The table below lists outward shift of the neighbours and density of states near the Fermi level for 8 tin vacancies, calculated with PBE in GPAW.

| crystal | crystal structure | defect | mean outward shift of neighbours (Å) | DOS within 0.4 eV of the Fermi level (states/eV per atom) |
|---|---|---|---|---|
| GeSn7 | P-43m | Sn vacancy (next to 1 Ge and 3 Sn), cell of 31 atoms | −0.5 | 0.34 |
| SiGe2Sn | R3m | Sn vacancy, cell of 27 atoms | −0.5 | 0.25 |
| Ge7Sn | Pmm2 | Sn vacancy, cell of 31 atoms | −0.4 | 0.23 |
| Ge2Sn | P3m1 | Sn vacancy (site 2 of 2), cell of 23 atoms | −0.3 | 0.29 |
| LiScSn | half-Heusler | Sn vacancy, cell of 23 atoms | −0.3 | 0.41 |
| Si6SnC | R3m | Sn vacancy, cell of 31 atoms | −0.2 | 0.24 |
| AgSn2 | fluorite | Sn vacancy, cell of 23 atoms | 0.0 | 0.46 |
| Si3GeSnC3 | Pmm2 | Sn vacancy, cell of 31 atoms | 0.2 | 0.15 |

Of all entries, the Sn vacancy in AgSn2 has the highest density of states near the Fermi level, at 0.46 states/eV per atom. The Sn vacancy in Si3GeSnC3 has the lowest, at 0.15 states/eV per atom. Sorted by density of states near the Fermi level, the outward shift of the neighbours values are scattered without a clear pattern. Mean density of states near the Fermi level: 0.21 states/eV per atom for the 3 crystals that contain silicon, 0.35 states/eV per atom for the remaining ones.